### Calculated band gap and density of crystals that contain tellurium

Below are calculated values of band gap and density for 7 crystals that contain tellurium. The calculations used r2SCAN+D3(BJ) in VASP.

```
crystal    structure  band gap (eV)  density (g/cm³)
TiPtTeSe3         Pm           0.00             7.40
WMo3Te4S4         Pm           0.00             7.09
InTe       rock salt           0.00             6.79
Sb2Te          P-3m1           0.00             6.49
In2TeSe           P1           0.89             6.04
Zr4Te5S3          Cm           0.00             5.37
Ba2TeS        P4/mmm           2.10             4.70
```

The band gap tends to fall as the density rises. Some crystals do not follow this. In2TeSe has a higher density than Zr4Te5S3, at 6.04 g/cm³ against 5.37 g/cm³. Yet its band gap is larger, at 0.89 eV against 0.00 eV. The density is highest for TiPtTeSe3, with 7.40 g/cm³. It is lowest for Ba2TeS, with 4.70 g/cm³. The 3 crystals that contain sulfur have a mean density of 5.72 g/cm³. The others have a mean of 6.68 g/cm³.